**Computed net spin moment per atom, band gap, volume per atom and bulk modulus for crystals that contain chlorine**

Listed below are 14 crystals that contain chlorine together with their net spin moment per atom, band gap, volume per atom and bulk modulus. These quantities were computed at the rVV10 level, and the unnamed code was used for all calculations.

<table>
<tr><th>crystal</th><th>structure</th><th>net moment per atom (μB)</th><th>band gap (eV)</th><th>volume per atom (Å³)</th><th>bulk modulus (GPa)</th></tr>
<tr><td>VCl2</td><td>CdI2 type</td><td>1.0</td><td>1.23</td><td>21.665</td><td>30.0</td></tr>
<tr><td>CoCl2</td><td>C2/m</td><td>0.0</td><td>0.43</td><td>20.674</td><td>29.4</td></tr>
<tr><td>CoCl2</td><td>R-3m</td><td>1.0</td><td>0.51</td><td>20.811</td><td>29.1</td></tr>
<tr><td>CdNiCl4</td><td>C2/m</td><td>0.3</td><td>1.31</td><td>22.528</td><td>28.6</td></tr>
<tr><td>VCl2</td><td>C2/m</td><td>0.0</td><td>1.39</td><td>21.058</td><td>27.9</td></tr>
<tr><td>MnNiBr2Cl2</td><td>C2/m</td><td>1.2</td><td>0.18</td><td>23.647</td><td>26.3</td></tr>
<tr><td>MnCl2</td><td>CdI2 type</td><td>1.7</td><td>1.55</td><td>22.751</td><td>26.0</td></tr>
<tr><td>Li2ReCl6</td><td>R-3</td><td>0.3</td><td>0.92</td><td>21.383</td><td>25.0</td></tr>
<tr><td>NiIClO8</td><td>R3</td><td>0.2</td><td>0.97</td><td>14.191</td><td>24.9</td></tr>
<tr><td>MnZnBr2Cl2</td><td>C2/m</td><td>0.8</td><td>1.42</td><td>24.547</td><td>24.7</td></tr>
<tr><td>MnCoBr2Cl2</td><td>C2/m</td><td>1.3</td><td>0.00</td><td>24.105</td><td>24.0</td></tr>
<tr><td>MgMnBr2Cl2</td><td>C2/m</td><td>0.8</td><td>1.39</td><td>25.084</td><td>22.8</td></tr>
<tr><td>TiGaCl6</td><td>R3</td><td>0.1</td><td>0.29</td><td>23.890</td><td>20.6</td></tr>
<tr><td>Na2ReCl6</td><td>R-3</td><td>0.3</td><td>0.95</td><td>24.218</td><td>19.1</td></tr>
</table>

For the crystals in the table, the band gap gives no clear indication of the volume per atom. The largest band gap in the table is found for MnCl2 (1.55 eV), and the smallest for MnCoBr2Cl2 (0.00 eV). A mean band gap of 0.31 eV is obtained for the 3 crystals that contain cobalt, and one of 1.05 eV for the remaining crystals.